### Calculated density of states near the Fermi level, density and volume per atom for crystals that contain lanthanum

The table below lists the density of states near the Fermi level, density and volume per atom of 8 crystals that contain lanthanum, all calculated with optB88-vdW in SIESTA 5.4.2.

```
crystal	DOS within 0.2 eV of the Fermi level (states/eV per atom)	density (g/cm³)	volume per atom (Å³)
LaFeGe3 (I4mm)	0.542	7.062	19.405
La2In3Pt3 (Amm2)	0.484	10.623	23.595
La2Ag3Pt3 (Amm2)	0.481	11.529	21.365
LaAlAu3Si (P2/m)	0.393	10.738	20.230
LaIr3Ge2 (P6/mmm)	0.362	13.021	18.297
LaIrGe3 (I4mm)	0.328	8.809	20.698
LaIr3Si2 (P6/mmm)	0.319	12.382	17.249
CsLaTa2O6 (Fm-3m)	0.310	8.821	13.737
```

- Crystals with a larger volume per atom mostly have a higher density of states near the Fermi level as well, though not in every case.
- A case that breaks the pattern is La2Ag3Pt3. Its volume per atom is larger than that of LaFeGe3 (21.365 Å³ vs. 19.405 Å³), and still its density of states near the Fermi level is lower, 0.481 states/eV per atom against 0.542 states/eV per atom for LaFeGe3.
- La2In3Pt3 has the largest volume per atom in the table (23.595 Å³), and CsLaTa2O6 has the smallest volume per atom (13.737 Å³).